Crystals that contain magnesium and their calculated band gap, formation energy and volume per atom

For 14 crystals that contain magnesium, the band gap, formation energy and volume per atom given below were obtained from PBE calculations performed with SIESTA.

```
crystal	structure	band gap (eV)	formation energy (eV/atom)	volume per atom (Å³)
Mg3P2O8	R-3m	4.33	-2.354	10.09
MgSiN2	R-3m	3.99	-1.049	8.73
MgSc2O4	spinel	3.88	-3.359	12.31
MgGa2O4	spinel	2.94	-2.132	10.97
CaMgGe4O10	P1	2.04	-1.976	11.54
Mg5TeSeS3	R3m	1.24	-1.261	26.45
MgSn2O3	Cmc2_1	1.17	-1.647	17.88
MgCrF4	Cmmm	0.00	-3.053	12.25
MgSnTe2	R-3m	0.00	-0.552	30.43
Mg2Cu2SeS3	P3m1	0.00	-0.686	21.74
Mg10ZnPb	P-62m	0.00	-0.004	22.62
CaYMg4	F-43m	0.00	-0.105	26.79
LiMg2Ge	F-43m	0.00	-0.146	19.31
MgZn2	P6_3/mmc	0.00	-0.157	16.14
```

- Among the crystals considered, Mg10ZnPb has the highest formation energy (-0.004 eV/atom) and MgSc2O4 the lowest (-3.359 eV/atom).
- As a rule, though not without exceptions, crystals whose band gap is larger have a lower formation energy.
- Not all crystals follow this pattern. The band gap is larger for MgSiN2 (3.99 eV) than for MgCrF4 (0.00 eV), whereas the formation energy of MgSiN2 (-1.049 eV/atom) is higher than that of MgCrF4 (-3.053 eV/atom).
- For the 5 crystals that contain oxygen, the mean formation energy amounts to -2.294 eV/atom. The remaining crystals average -0.779 eV/atom.